## A look at outward shift of the neighbours and gap between filled and empty levels in point defects in crystals that contain tin

For 17 point defects in crystals that contain tin, the outward shift of the neighbours and gap between filled and empty levels shown below come from calculations with r2SCAN, run in the unnamed code.

```
crystal     crystal structure                                                       defect  mean outward shift of neighbours (Å)  gap between filled and empty levels (eV)
Si7Ge8Sn                F-43m  Sn-on-Ge antisite (next to 3 Si and 1 Sn), cell of 32 atoms                                 0.121                                      0.45
HfSn3SeS7                 R3m                    S vacancy (site 1 of 3), cell of 23 atoms                                 0.143                                      0.17
Mg2SnS3                  Immm                    S vacancy (site 2 of 2), cell of 29 atoms                                -0.078                                      0.50
SiGe4SnN8                 I-4          N vacancy (next to 2 Ge and 1 Si), cell of 27 atoms                                -0.008                                      0.30
Sn3PbTe4                 Cmmm            Te-on-Sn antisite (site 1 of 2), cell of 32 atoms                                 0.040                                      0.00
Si2Ge3Sn                 P3m1            Si-on-Ge antisite (site 4 of 6), cell of 48 atoms                                -0.033                                      0.00
ZnCdSn2O6                  R3                                 Cd vacancy, cell of 39 atoms                                 0.075                                      0.08
SnPS3                      Pc                    S vacancy (site 1 of 6), cell of 39 atoms                                -0.206                                      2.29
Cd2Sn2AsP3                 C2                          As-on-Cd antisite, cell of 32 atoms                                -0.051                                      0.00
Ba2ZrSnO6               Fm-3m                          Sn-on-Zr antisite, cell of 40 atoms                                -0.019                                      3.57
Si2Ge3SnN8                R3m          N vacancy (next to 2 Ge and 2 Si), cell of 27 atoms                                 0.034                                      0.00
Mg2SnPbSe4               Pmm2                   Se vacancy (site 2 of 4), cell of 31 atoms                                -0.056                                      0.59
Sn3Se5S                     –            Se vacancy (site 2 of 5), sheet, cell of 26 atoms                                 0.191                                      0.16
Si11Sn                     R3                   Si vacancy (site 2 of 7), cell of 23 atoms                                -0.193                                      0.00
Si7Ge4Sn                   Cm                   Ge vacancy (site 1 of 4), cell of 23 atoms                                -0.217                                      0.00
Si7SnC8                    Pm             Si-on-C antisite (site 3 of 8), cell of 32 atoms                                 0.211                                      1.15
In2SnTe                 I-42d                                 In vacancy, cell of 31 atoms                                -0.331                                      0.00
```

Knowing the gap between filled and empty levels of a crystal here says little about its outward shift of the neighbours.